**Worked example on crystals that contain indium: shear modulus, phonon-limited electron mobility at 300 K and density**

We calculated the shear modulus, phonon-limited electron mobility at 300 K and density for 7 crystals that contain indium with PBEsol in Quantum ESPRESSO. The results are given in the table. Mobilities combine HSE06 bands (VASP) with GGA electron–phonon couplings (Quantum ESPRESSO).

```
crystal	structure	shear modulus (GPa)	electron mobility at 300 K (cm²/(V s))	density (g/cm³)
Al2InN3	I-4m2	87.69	714	4.9
GaInN2	R3m	70.04	2591	6.6
InO	I4/mmm	24.35	651	6.0
Sc2InN3	P-3m1	124.83	194	5.9
AlIn3N4	P-43m	64.61	1641	6.3
ScInN2	R3m	45.89	762	5.3
InN	zinc blende	52.81	10424	6.9
```

We found no clear connection between shear modulus and phonon-limited electron mobility at 300 K among these crystals.